We calculate the densities of states near the Fermi level of 7 crystals that contain nitrogen with PBEsol+D3, using GPAW, and collect the results in the table below. The structures come from an earlier relaxation with PBEsol, not with the method used here. Note the difference in origin: the calculations give the other values, while the formula gives the mean atomic mass. Calculations like these leave open whether every crystal in the list can be made, and some of them exist only on paper.

| crystal | DOS within 0.2 eV of the Fermi level (states/eV per atom) | mean atomic mass (u) |
|---|---|---|
| AlIn3AsN3 (P3m1) | 0.164 | 61.0 |
| Al2Ga2SbN3 (Pm) | 0.163 | 44.6 |
| ZnGeSn2N4 (I-4) | 0.157 | 53.9 |
| AlIn2Sb2N (I-4m2) | 0.339 | 85.7 |
| Al2Ga2AsN3 (Pm) | 0.054 | 38.8 |
| AlGaAsN (P3m1) | 0.137 | 46.4 |
| AlInSbN (P3m1) | 0.237 | 69.4 |

You can see a tendency for the mean atomic mass to be higher where the density of states near the Fermi level is higher. Compare Al2Ga2SbN3 and ZnGeSn2N4: the density of states near the Fermi level is 0.163 states/eV per atom for Al2Ga2SbN3 and 0.157 states/eV per atom for ZnGeSn2N4, while the mean atomic mass is 44.6 u and 53.9 u. So Al2Ga2SbN3 has the higher density of states near the Fermi level but a lower mean atomic mass. The mean density of states near the Fermi level is 0.247 states/eV per atom for the 3 crystals that contain indium and 0.128 states/eV per atom for the rest.